### Calculated maximum atomic spin moment and density of states near the Fermi level of crystals that contain strontium

The following values of maximum atomic spin moment and density of states near the Fermi level for 7 crystals that contain strontium are calculated, not measured. The calculations used r2SCAN+rVV10 as implemented in VASP. These calculations start from structures that had already been relaxed with r2SCAN. Calculations of this kind do not show whether all of these crystals can be made, and some exist only on paper.

```json
[
  {"crystal": "Sr2VO4 (I4/mmm)", "max. spin moment of an atom (μB)": 0.996, "DOS within 0.2 eV of the Fermi level (states/eV per atom)": 0.3},
  {"crystal": "SrCaRu2O6 (Imm2)", "max. spin moment of an atom (μB)": 1.459, "DOS within 0.2 eV of the Fermi level (states/eV per atom)": 0.3},
  {"crystal": "Sr2RuSnO6 (P4/mmm)", "max. spin moment of an atom (μB)": 1.460, "DOS within 0.2 eV of the Fermi level (states/eV per atom)": 0.2},
  {"crystal": "Sr2CrO4 (I4/mmm)", "max. spin moment of an atom (μB)": 1.991, "DOS within 0.2 eV of the Fermi level (states/eV per atom)": 0.4},
  {"crystal": "Sr2TiCrO6 (Fm-3m)", "max. spin moment of an atom (μB)": 2.044, "DOS within 0.2 eV of the Fermi level (states/eV per atom)": 0.4},
  {"crystal": "Sr2HfCrO6 (Fm-3m)", "max. spin moment of an atom (μB)": 2.062, "DOS within 0.2 eV of the Fermi level (states/eV per atom)": 0.4},
  {"crystal": "Sr2CrGeO6 (Fm-3m)", "max. spin moment of an atom (μB)": 2.118, "DOS within 0.2 eV of the Fermi level (states/eV per atom)": 0.4}
]
```

As a rule, though not always, a larger maximum atomic spin moment comes with a higher density of states near the Fermi level. Compare Sr2RuSnO6 and Sr2VO4: the maximum atomic spin moment is larger for Sr2RuSnO6 (1.460 μB as opposed to 0.996 μB), yet the density of states near the Fermi level of Sr2RuSnO6 is lower, at 0.2 states/eV per atom against 0.3 states/eV per atom. Splitting the table, the 4 crystals that contain chromium give a mean maximum atomic spin moment of 2.054 μB, while the others give 1.305 μB. In terms of maximum atomic spin moment, Sr2CrGeO6 comes top with 2.118 μB and Sr2VO4 bottom with 0.996 μB. A similar maximum atomic spin moment does not guarantee a similar density of states near the Fermi level: SrCaRu2O6 and Sr2RuSnO6 have a maximum atomic spin moment of 1.459 μB and 1.460 μB, but a density of states near the Fermi level of 0.3 states/eV per atom and 0.2 states/eV per atom.